# Calculated formation energy, density, Young's modulus and bulk modulus of crystals that contain strontium

Calculations with PBE in VASP 6.6.1 give the formation energy, density, Young's modulus and bulk modulus of the 6 crystals that contain strontium shown in the table.

| crystal | formation energy (eV/atom) | density (g/cm³) | Young's modulus (GPa) | bulk modulus (GPa) |
|---|---|---|---|---|
| BaSrCd2 (Heusler) | −0.335 | 5.14 | 33.44 | 21.99 |
| SrCa3S (Pm-3m) | −0.696 | 2.13 | 37.75 | 25.50 |
| SrGa3 (Cu3Au type) | −0.206 | 5.30 | 64.28 | 37.52 |
| Sr2ZrPbO6 (P4/mmm) | −2.437 | 6.27 | 182.28 | 132.30 |
| Sr2MgReO6 (Fm-3m) | −2.457 | 6.31 | 190.15 | 132.62 |
| BaSrZrTiO6 (Pmmm) | −3.206 | 5.57 | 234.02 | 157.71 |

A higher formation energy tends to go with a lower Young's modulus. Although the formation energy of SrGa3 is higher than that of BaSrCd2 (−0.206 eV/atom against −0.335 eV/atom), its Young's modulus is higher (64.28 GPa against 33.44 GPa). Averaged over the 3 crystals that contain oxygen, the formation energy is −2.700 eV/atom, compared with −0.412 eV/atom for the rest. The highest formation energy, −0.206 eV/atom, belongs to SrGa3, the lowest, −3.206 eV/atom, to BaSrZrTiO6.